Calculated mean nearest-neighbour distance, c-axis phonon-limited hole mobility at 300 K and c-axis phonon-limited electron mobility at 300 K of 8 crystals that contain calcium are given below. Method: r2SCAN. Program: VASP 6.6.1. Mobilities combine HSE06 bands (VASP) with GGA electron–phonon couplings (Quantum ESPRESSO). Mean atomic masses are taken from the formulas, not from the calculations.

| crystal | mean nearest-neighbour distance (Å) | c-axis phonon-limited hole mobility at 300 K (cm²/(V s)) | mean atomic mass (u) | c-axis phonon-limited electron mobility at 300 K (cm²/(V s)) |
|---|---|---|---|---|
| SrCa2Sb2 (P-3m1) | 3.19 | 75 | 82 | 30 |
| Ca2TeSe (P-6m2) | 3.07 | 71 | 72 | 49 |
| SrCa2Se3 (P-3m1) | 3.01 | 37 | 67 | 61 |
| CaHfN2 (R-3m) | 2.29 | 112 | 62 | 319 |
| Ca2TeS (R-3m) | 2.98 | 30 | 60 | 73 |
| Ca2SeS (P4/mmm) | 2.91 | 30 | 48 | 63 |
| SrCa2P2 (P-3m1) | 2.92 | 32 | 46 | 26 |
| Ca3SeS2 (P-3m1) | 2.88 | 15 | 44 | 71 |

In most cases, the higher the c-axis phonon-limited hole mobility at 300 K, the higher the mean atomic mass. Against the tendency: c-axis phonon-limited hole mobility at 300 K 112 cm²/(V s) for CaHfN2 and 71 cm²/(V s) for Ca2TeSe, mean atomic mass 62 u and 72 u. The mean atomic mass of CaHfN2 is thus lower despite its higher c-axis phonon-limited hole mobility at 300 K.